# Point defects in crystals that contain sulfur: calculated substitution energy and change in volume per atom

I ran MACE-MPA-0 calculations in MACE for 7 point defects in crystals that contain sulfur, and the table below gives the substitution energy and change in volume per atom that came out of them.

```
crystal,crystal structure,defect,substitution energy (eV),change in volume (%)
ZnAg2SiS4,Pc,"Cu-doped, cell of 32 atoms",1.0,-0.352
PdS,P4_2/m,"Br-doped, cell of 32 atoms",0.5,1.122
Ni3Pb2S2,R-3m,"Ga-doped, cell of 28 atoms",1.4,2.120
In2Cu2SeS3,C2,"Br-doped, cell of 32 atoms",0.4,1.988
SiS2,I-42d,"Ni-doped, cell of 24 atoms",3.1,2.289
TiS,WC type,"Mn-doped, cell of 36 atoms",2.0,0.369
Re4As6S3,R3m,"Nb-doped, cell of 26 atoms",-0.5,1.267
```

The change in volume per atom and the substitution energy do not seem to be connected in any obvious way here. The highest substitution energy belongs to Ni-doped SiS2 and the lowest substitution energy belongs to Nb-doped Re4As6S3, with values of 3.1 eV and -0.5 eV. The defects are all neutral, and their energies refer to atoms exchanged with the pure elements.